Calculated longitudinal speed of sound, bulk modulus and density for crystals of space group Pc

For 10 crystals of space group Pc, we calculated the longitudinal speed of sound, bulk modulus and density with PET-MAD-S 1.6, using UPET. The results are collected in the table that follows.

```
crystal,longitudinal speed of sound (km/s),bulk modulus (GPa),density (g/cm³)
AlGaCu2Te4,3.857,51.7,5.557
HfNbO4,6.496,222.9,8.280
TaNbN2,7.038,275.4,11.558
TaNbAs2,5.270,157.3,10.068
ZnCd2HgTe2Se2,3.279,44.4,6.179
Zn2GeSnN4,6.564,161.3,6.330
ZrWO4,6.118,208.9,8.490
TaNbP2,5.870,170.4,8.788
TaNbW2Si6Ge2,6.278,168.4,9.249
Nb2AsN,5.825,140.6,7.435
```

Crystals with a higher density tend to have a higher bulk modulus as well. One exception is TaNbAs2. Its density of 10.068 g/cm³ is higher than the 8.280 g/cm³ of HfNbO4, but its bulk modulus, at 157.3 GPa, is lower than that of HfNbO4, at 222.9 GPa. Another case of this kind involves TaNbW2Si6Ge2 and ZrWO4. With a higher density of 9.249 g/cm³ against 8.490 g/cm³ for ZrWO4, TaNbW2Si6Ge2 might be expected to follow the tendency, yet its bulk modulus of 168.4 GPa is lower than the 208.9 GPa found for ZrWO4. No crystal here exceeds TaNbN2 in density, which reaches 11.558 g/cm³, and none falls below AlGaCu2Te4, at 5.557 g/cm³.